# Gap between filled and empty levels and maximum atomic spin moment of point defects in crystals that contain nitrogen

Below are gap between filled and empty levels and maximum atomic spin moment for 8 point defects in crystals that contain nitrogen. They come from calculations with HSE06+D3(BJ), carried out in VASP. All structures had first been relaxed using r2SCAN.

```json
[
  {"crystal": "Si3Ge3N8", "crystal structure": "C2", "defect": "Al-doped, cell of 28 atoms", "gap between filled and empty levels (eV)": 0.000, "max. spin moment of an atom (μB)": 0.12},
  {"crystal": "NaSnN", "crystal structure": "P6_3mc", "defect": "In-doped, cell of 24 atoms", "gap between filled and empty levels (eV)": 1.116, "max. spin moment of an atom (μB)": 0.18},
  {"crystal": "Mg3ZnSi4N8", "crystal structure": "P1", "defect": "6.25% O", "gap between filled and empty levels (eV)": 0.784, "max. spin moment of an atom (μB)": 0.23},
  {"crystal": "LiGe2N3", "crystal structure": "Cmc2_1", "defect": "Sb-doped, cell of 36 atoms", "gap between filled and empty levels (eV)": 0.917, "max. spin moment of an atom (μB)": 0.23},
  {"crystal": "Al2B3N5", "crystal structure": "R3m", "defect": "Pb-doped, cell of 40 atoms", "gap between filled and empty levels (eV)": 1.157, "max. spin moment of an atom (μB)": 0.28},
  {"crystal": "CuCSN", "crystal structure": "P6_3mc", "defect": "Se-doped, cell of 32 atoms", "gap between filled and empty levels (eV)": 0.262, "max. spin moment of an atom (μB)": 0.35},
  {"crystal": "GaAlN2", "crystal structure": "P3m1", "defect": "Ga vacancy (site 2 of 2), cell of 31 atoms", "gap between filled and empty levels (eV)": 0.523, "max. spin moment of an atom (μB)": 0.51},
  {"crystal": "SiGe5N8", "crystal structure": "Pm", "defect": "10% In", "gap between filled and empty levels (eV)": 0.685, "max. spin moment of an atom (μB)": 0.51}
]
```

The gap between filled and empty levels is largest for Pb-doped Al2B3N5, with 1.157 eV, and smallest for Al-doped Si3Ge3N8, with 0.000 eV. There is no clear link between maximum atomic spin moment and gap between filled and empty levels in this set.